For 12 films that contain oxygen, the electron affinity, surface energy and band gap were computed with VASP 6.6.1 using PBEsol. The values are collected in the table below.

| crystal | crystal structure | film | electron affinity (eV) | surface energy (J/m²) | band gap (eV) |
|---|---|---|---|---|---|
| BeO(10-10) | wurtzite | 18.7 Å | 1.31 | 1.528 | 5.8 |
| NaClO4(001) | Cmcm | 14.2 Å | 2.13 | 0.105 | 5.5 |
| ZrHfO4(110) | I4_1/a | 3.6 Å | 2.49 | 0.987 | 3.6 |
| La2MgTiO6(11-20) | R-3 | 8.4 Å | 2.84 | 1.088 | 3.1 |
| ScGaO3(001) | Pnma | 7.5 Å | 3.72 | 1.514 | 2.9 |
| ZrO2(001) | rutile | 4.8 Å | 2.16 | 2.174 | 2.5 |
| LaAgO2(11-20) | R-3m | 5.7 Å | 1.68 | 0.774 | 2.2 |
| MgGaInO4(11-20) | R3m | 6.7 Å | 4.32 | 1.213 | 1.8 |
| BaScIO2(100) | Cmcm | 12.1 Å | 4.40 | 1.000 | 1.7 |
| ZnSb2O6(001) | P4_2/mnm | 9.3 Å | 6.51 | 2.045 | 0.8 |
| YCrO3(001) | Pnma | 5.2 Å | 3.49 | 1.603 | 0.5 |
| CoAs2O6(10-11) | P-31m | 12.1 Å | 5.83 | 0.907 | 0.3 |

Where the electron affinity is larger, the band gap is usually smaller. The tendency is not without exceptions. Thus ZrHfO4(110) has a larger electron affinity than LaAgO2(11-20) (2.49 eV against 1.68 eV), yet its band gap is larger: 3.6 eV compared with 2.2 eV. Between NaClO4(001) and ZrO2(001), the electron affinity hardly differs (2.13 eV compared with 2.16 eV), while the band gap differs markedly (5.5 eV compared with 2.5 eV).